For 10 crystals of space group P3m1, the mean nearest-neighbour distance and density were calculated with PBE+D3(BJ) in the unnamed plane-wave code, and the table gathers the results.

```
crystal     mean nearest-neighbour distance (Å)  density (g/cm³)
InAuBr4                                   2.827             6.26
Y2Bi2NCl                                  2.815             7.42
AlIn3TeSe3                                2.662             5.12
Hf2TeSe2S                                 2.658             7.58
VBiSe2S2                                  2.615             6.20
TiSn2Se2S4                                2.559             4.76
Mo4Te3Se4S                                2.559             7.36
GeSeS                                     2.481             4.88
V2Sn2SeS7                                 2.479             4.46
Ti4TeSe3S4                                2.462             4.72
```

As a rule, though not without exceptions, the mean nearest-neighbour distance is larger where the density is higher. Hf2TeSe2S and InAuBr4 do not fit the pattern. The density of Hf2TeSe2S, 7.58 g/cm³, is higher than that of InAuBr4, 6.26 g/cm³, but its mean nearest-neighbour distance is smaller: 2.658 Å versus 2.827 Å. No other crystal in the table reaches the mean nearest-neighbour distance of InAuBr4, 2.827 Å, and none falls below that of Ti4TeSe3S4, 2.462 Å.